The table covers 6 films with (10-10) faces. For each one it lists the mean nearest-neighbour distance and band gap, as calculated in the unnamed code with r2SCAN+SOC.

```
crystal	crystal structure	film	mean nearest-neighbour distance (Å)	band gap (eV)
Ge2TeS(10-10)	–	7 Å, S at the surface	2.68	0.30
Ge2TeSe(10-10)	–	7 Å, Se at the surface	2.75	0.29
GeTe(10-10)	–	7 Å, Te at the surface	2.77	0.20
WB3(10-10)	R-3m	6.0 Å	1.80	0.00
Ti2ReMoSi2(10-10)	–	8 Å, Mo at the surface	2.48	0.00
Ti2ReWSi2(10-10)	–	8 Å, W at the surface	2.49	0.00
```

The 3 crystals that contain tellurium have a mean band gap of 0.26 eV. For the others the mean is 0.00 eV. In most cases, going to a crystal with a larger band gap also brings a larger mean nearest-neighbour distance. Ge2TeS(10-10) and GeTe(10-10) run against this: Ge2TeS(10-10) has the larger band gap (0.30 eV against 0.20 eV), yet its mean nearest-neighbour distance is smaller (2.68 Å against 2.77 Å).